The table gives lattice parameter a and band gap for 14 crystals of space group R3m that contain selenium, calculated with vdW-DF-C09 in SIESTA.

```
crystal     a (Å)  band gap (eV)
MgHgSe2      4.33           0.38
GeBi2Te3Se   4.29           0.33
In2TeSe      4.19           0.00
ScSbTe2Se    4.09           0.16
InSb3Se6     4.06           0.23
GeBiSbSe4    3.98           0.00
GeSbAsSe4    3.96           0.00
Ga2TeSe      3.96           0.28
Al2TeSe      3.93           1.00
ScGeSbSe4    3.90           0.00
SnSeS        3.77           0.00
NbSeS        3.37           0.00
MoSe2        3.30           0.82
CoCuSeO      3.18           0.23
```

At the ends of the lattice parameter a range stand CoCuSeO, with 3.18 Å, and MgHgSe2, with 4.33 Å. Knowing the lattice parameter a of a crystal here says little about its band gap.

Averaged over the 5 crystals that contain tellurium, the lattice parameter a is 4.09 Å, against 3.76 Å for the rest. In the series Al2TeSe 3.93 Å, Ga2TeSe 3.96 Å, In2TeSe 4.19 Å, one element moves down its group and the lattice parameter a rises each time. GeSbAsSe4 and Al2TeSe have nearly the same lattice parameter a, 3.96 Å and 3.93 Å, but clearly different band gaps, 0.00 eV and 1.00 eV.